## Survey of ionisation energy, electron affinity and band gap across films with (001) faces

The 15 films with (001) faces considered here were each calculated with revTPSS, using VASP 6.6.1, and their ionisation energy, electron affinity and band gap are collected in the table. The geometries were taken from an earlier relaxation with PBEsol.

| crystal | crystal structure | film | ionisation energy (eV) | electron affinity (eV) | band gap (eV) |
|---|---|---|---|---|---|
| GeO2(001) | rutile | 4.3 Å | 6.94 | 6.15 | 0.79 |
| ZnSn2O5(001) | Cmcm | 5.1 Å | 6.01 | 5.76 | 0.26 |
| SnO2(001) | rutile | 4.8 Å | 6.24 | 5.55 | 0.69 |
| Ta3In3Se4O8(001) | – | 8 Å, Se at the surface | 5.96 | 5.46 | 0.50 |
| SnSO(001) | P2_13 | 11.5 Å | 6.28 | 5.08 | 1.20 |
| SnS2(001) | Fd-3m | 5.2 Å | 5.98 | 4.42 | 1.56 |
| TaInO4(001) | – | 8 Å, O at the surface | 6.58 | 3.77 | 2.80 |
| MgZnO2(001) | – | 8 Å, Zn at the surface | 4.90 | 3.44 | 1.46 |
| Na3AlP2(001) | Ibam | 6.7 Å | 4.00 | 2.85 | 1.16 |
| ZrHfO4(001) | P2_1/c | 10.7 Å | 6.54 | 2.75 | 3.80 |
| LiAlO2(001) | P4_12_12 | 14.1 Å | 6.32 | 2.26 | 4.06 |
| HfO2(001) | rutile | 4.8 Å | 4.68 | 1.90 | 2.79 |
| CaBr2(001) | Pnnm | 10.8 Å | 6.52 | 1.72 | 4.80 |
| LiCl(001) | rock salt | 5.1 Å | 7.21 | 1.05 | 6.16 |
| CaF2(001) | Pnma | 13.9 Å | 7.68 | 0.89 | 6.79 |

The largest band gap in the table belongs to CaF2(001), with 6.79 eV. At the other end of the range lies ZnSn2O5(001), with 0.26 eV. The data suggest an inverse tendency: where the electron affinity is larger, the band gap is usually smaller.

One departure from the trend concerns SnS2(001) and Na3AlP2(001). With 4.42 eV against 2.85 eV, SnS2(001) has the larger electron affinity, but its band gap (1.56 eV) is larger than that of Na3AlP2(001) (1.16 eV). Averaged over the 4 crystals that contain tin, the band gap is 0.93 eV. The remaining crystals average 3.19 eV.